Volume per atom, density and maximum zone-centre phonon frequency without LO shift of crystals that contain titanium

Calculated volume per atom, density and maximum zone-centre phonon frequency without LO shift for 8 crystals that contain titanium (PET-MAD-S 1.6, UPET 0.3.1). The mean atomic mass needs no calculation beyond the formula.

```
crystal,structure,volume per atom (Å³),mean atomic mass (u),density (g/cm³),"max. phonon at Γ, no LO shift (cm⁻¹)"
Ti3VC2N2,Cm,9.606,30.8,5.3,684.96
HfTi2MoN4,P3m1,10.063,53.3,8.8,684.62
TiTa2N3,I4/mmm,10.396,75.3,12.0,653.55
Hf2Ti6CN3,C2/m,13.241,58.2,7.3,646.71
TiNbN2,Pmm2,10.251,42.2,6.8,622.85
TiSeSN2,I-4m2,14.386,37.4,4.3,610.71
TiWSi4,C2/m,13.577,57.3,7.0,389.23
ZrTiV2Si4,Pmmm,14.437,44.2,5.1,372.44
```

There is a general tendency here for a larger volume per atom to go with a lower maximum zone-centre phonon frequency without LO shift. The trend fails for TiTa2N3 and TiNbN2. Although the volume per atom of TiTa2N3 is larger (10.396 Å³, against 10.251 Å³), its maximum zone-centre phonon frequency without LO shift is higher, at 653.55 cm⁻¹ against 622.85 cm⁻¹. Of all entries, Ti3VC2N2 shows the highest maximum zone-centre phonon frequency without LO shift (684.96 cm⁻¹) and ZrTiV2Si4 the lowest (372.44 cm⁻¹). Matching volume per atom does not mean matching maximum zone-centre phonon frequency without LO shift here. TiSeSN2 (14.386 Å³) has a maximum zone-centre phonon frequency without LO shift of 610.71 cm⁻¹, ZrTiV2Si4 (14.437 Å³) one of 372.44 cm⁻¹.

These calculations do not show whether all of these crystals can be made. Some exist only on paper.